We calculate density and minimum optical phonon frequency for 13 crystals of space group P-6m2 with LDA, running SIESTA, and list the results below.

```
crystal    density (g/cm³)  min. optical phonon at Γ (cm⁻¹)
Zr3TaC4               7.35                            137.0
TaPBr                 8.66                             31.5
TaMoS4                6.38                             32.1
TaV3C4                7.27                            157.1
ZnSiN2                4.55                           -234.6
WPI                   9.63                             38.5
PtRu3                15.25                             83.1
NbPBr                 5.94                             32.7
GaBSbN                4.76                           -229.4
BSb                   5.06                           -176.8
VPBr                  5.26                             42.9
TiWN2                11.25                            231.7
K2ZnHgAs2             5.18                            -37.5
```

We see a general tendency for a higher minimum optical phonon frequency to go with a higher density. Compare VPBr with TaPBr: the minimum optical phonon frequency of VPBr is higher (42.9 cm⁻¹ against 31.5 cm⁻¹), and still its density is lower, at 5.26 g/cm³ against 8.66 g/cm³.

The table lists imaginary frequencies as negative numbers. Where one appears, the structure is not stable in this form.